# Minimum optical phonon frequency, Poisson's ratio, bulk modulus and Young's modulus of crystals that contain tellurium

Minimum optical phonon frequency, Poisson's ratio, bulk modulus and Young's modulus, calculated with PBEsol in the unnamed plane-wave code, for 17 crystals that contain tellurium. Values are below.

| crystal | structure | min. optical phonon at Γ (cm⁻¹) | Poisson's ratio | bulk modulus (GPa) | Young's modulus (GPa) |
|---|---|---|---|---|---|
| Zn5Hg2Te6S | R3m | 16.5 | 0.32 | 48.7 | 52 |
| Zn5CdTe6 | P31m | 36.7 | 0.31 | 48.3 | 56 |
| LiInTe2 | R-3m | 45.9 | 0.25 | 34.6 | 51 |
| In3Te4 | Fd-3m | 16.6 | 0.43 | 41.9 | 18 |
| PdTe2 | Pa-3 | 60.0 | 0.35 | 90.8 | 79 |
| Ag2HgSnTe3S | Cc | 19.2 | 0.37 | 46.6 | 37 |
| Zn2Cd2Te3Se | C2 | 42.2 | 0.33 | 48.3 | 50 |
| K2BiSbTe4 | C2/m | 44.8 | 0.26 | 28.1 | 40 |
| In4Te5O | Cm | 15.2 | 0.27 | 19.0 | 27 |
| FeTeSe | Pmn2_1 | 123.0 | 0.21 | 122.0 | 215 |
| TeSeO6 | R-3 | 207.5 | 0.12 | 113.2 | 257 |
| Ag2GeTeS2 | Imm2 | 32.6 | 0.38 | 58.5 | 44 |
| ZnAu2GeTe4 | I-4 | 23.8 | 0.35 | 54.9 | 50 |
| ScInTe2 | R-3m | 60.0 | 0.23 | 37.8 | 61 |
| Zn4CdTeSe4 | R3m | 24.7 | 0.32 | 57.3 | 60 |
| La4InTe3 | I4/mmm | 52.2 | 0.29 | 57.3 | 71 |
| ZnSnTe2 | Cm | 55.9 | 0.30 | 45.6 | 53 |

Minimum optical phonon frequency and Young's modulus tend to rise together here. There are exceptions. Not all pairs follow. For K2BiSbTe4, minimum optical phonon frequency is 44.8 cm⁻¹ and Young's modulus is 40 GPa. For Zn5Hg2Te6S, minimum optical phonon frequency is 16.5 cm⁻¹ and Young's modulus is 52 GPa. So the higher minimum optical phonon frequency comes with the lower Young's modulus here. Largest value of minimum optical phonon frequency is for TeSeO6 (207.5 cm⁻¹). Smallest is for In4Te5O (15.2 cm⁻¹). 4 crystals contain selenium. Their mean minimum optical phonon frequency is 99.3 cm⁻¹. The others average 36.9 cm⁻¹.